We computed the band gaps of 6 crystals of space group Cm at the LDA level in GPAW, and the table gathers the values. Structural relaxation was carried out separately, with r2SCAN, ahead of these calculations. The mean atomic mass listed alongside is simply derived from each formula.

| crystal | band gap (eV) | mean atomic mass (u) |
|---|---|---|
| Si4GeSn2C3 | 0.0 | 45.8 |
| Zn5CdTe6 | 0.8 | 100.4 |
| TaNb3AsP3 | 0.0 | 78.4 |
| AlGaSbP | 0.3 | 62.4 |
| In4TeSe2S | 0.4 | 97.1 |
| CoNiRu2Si8 | 0.0 | 45.4 |

Crystals with a larger band gap tend to have a higher mean atomic mass as well, though not necessarily without exceptions. Compare AlGaSbP and TaNb3AsP3. AlGaSbP has the larger band gap, 0.3 eV against 0.0 eV, yet the mean atomic mass of AlGaSbP, at 62.4 u, is lower than the 78.4 u of TaNb3AsP3.